# Survey of crystals of 5 elements: reflectance at 589 nm and refractive index at 193 nm

Calculations with r2SCAN (shifted to the HSE06 gap) in VASP 6.6.1 give the reflectance at 589 nm and refractive index at 193 nm of the 11 crystals of 5 elements listed below. The mean atomic mass in the table follows from the formula alone and needs no calculation.

| crystal | structure | reflectance at 589 nm (%) | mean atomic mass (u) | refractive index at 193 nm |
|---|---|---|---|---|
| MgZnGa2In2O8 | Pm | 9.31 | 41.9 | 2.03 |
| ZnGa2In2CdO8 | Pm | 10.87 | 48.2 | 2.04 |
| Ag2HgSnSe2S2 | Fmm2 | 27.08 | 94.6 | 2.28 |
| Ca2AgAu3Si2S8 | P2 | 18.96 | 68.2 | 2.35 |
| CaAgAuSiS4 | C2 | 19.08 | 62.7 | 2.40 |
| Cu2HgGeTeS3 | Cm | 31.11 | 78.0 | 2.12 |
| Ag2HgSnSe2S2 | Amm2 | 26.54 | 94.6 | 2.24 |
| Mg2Ag4GeSnSe8 | C2 | 24.27 | 81.4 | 2.47 |
| Ca2Ag3AuSi2S8 | P2 | 20.22 | 57.1 | 2.43 |
| Ag2HgSnSe2S2 | C2 | 26.93 | 94.6 | 2.26 |
| Ag2HgSnSe2S2 | Cm | 26.52 | 94.6 | 2.26 |

The refractive index at 193 nm ranges from 2.03 for MgZnGa2In2O8 to 2.47 for Mg2Ag4GeSnSe8. No clear connection between the mean atomic mass and the refractive index at 193 nm appears among these crystals. For the refractive index at 193 nm, the mean is 2.34 over the 8 crystals that contain silver and 2.06 over all others.